# Outward shift of the neighbours, maximum shift of a host atom and defect formation energy in point defects in crystals that contain tin, calculated values

For 11 point defects in crystals that contain tin, the table gives the outward shift of the neighbours, maximum shift of a host atom and defect formation energy as calculated with rVV10 using the unnamed code.

| crystal | crystal structure | defect | mean outward shift of neighbours (Å) | max. shift of a host atom (Å) | defect formation energy (eV) |
|---|---|---|---|---|---|
| Ge3SnSe3S | Pm | Se vacancy (site 3 of 3), cell of 31 atoms | −0.42 | 0.52 | 2.212 |
| SnPbO2 | Pmm2 | O vacancy (next to 1 Pb and 3 Sn), cell of 23 atoms | −0.06 | 0.24 | 3.907 |
| Ti2Sn3Se4S6 | P3m1 | S vacancy (site 2 of 6), cell of 44 atoms | 0.40 | 0.42 | 1.997 |
| Sn2O3 | C2/m | Sn vacancy (3-fold site), cell of 29 atoms | 0.08 | 0.24 | −0.044 |
| GeSnSeS | Pm | S vacancy (next to 1 Ge and 2 Sn), cell of 31 atoms | −0.32 | 0.35 | 2.384 |
| ZrSnS4 | P2/m | Sn-on-S antisite (next to 2 Sn and 1 Zr), cell of 24 atoms | 0.11 | 0.62 | 0.569 |
| SnSe | Pnma | Se vacancy, cell of 31 atoms | −0.37 | 0.45 | 2.083 |
| SnS | Pnma | Sn-on-S antisite, cell of 32 atoms | 0.19 | 0.33 | 3.901 |
| GeSnSe2 | Pmc2_1 | Ge-on-Sn antisite, cell of 32 atoms | −0.08 | 0.12 | 0.416 |
| Ge4SnTe4S | R3m | Te vacancy (site 2 of 4), cell of 29 atoms | −0.38 | 0.51 | 2.361 |
| SnBiSbTe4 | R-3m | Te-on-Sn antisite, cell of 42 atoms | 0.02 | 0.26 | 1.357 |

In this table, the outward shift of the neighbours and the defect formation energy show no clear relation. The O vacancy in SnPbO2 has the highest defect formation energy in the table (3.907 eV). The lowest belongs to the Sn vacancy in Sn2O3 (−0.044 eV).

Defect energies are given for neutral defects, with atoms exchanged with the pure elements.